For 8 crystals that contain phosphorus, we calculated the minimum direct gaps with LDA as implemented in SIESTA 5.4.2. Before these calculations, the structures were relaxed with PBEsol, which is a different method. Unlike the other columns, the mean atomic mass was not calculated but taken from the formula.

```
crystal            minimum direct gap (eV)  mean atomic mass (u)
BP (zinc blende)                      3.44                    21
Al2GaP3 (I-4m2)                       1.71                    36
Al5GaP6 (Pm)                          1.44                    33
ZnGeP2 (I-42d)                        1.31                    50
Ga2B3P5 (Imm2)                        0.66                    33
InP (zinc blende)                     0.63                    73
Zn3P2 (P4_2/nmc)                      0.30                    52
AlB2SbP2 (I-4m2)                      0.20                    39
```

Crystals with a larger minimum direct gap tend to have a lower mean atomic mass. InP and AlB2SbP2 run against this tendency. InP has the larger minimum direct gap of the two (0.63 eV against 0.20 eV), yet its mean atomic mass is higher (73 u against 39 u).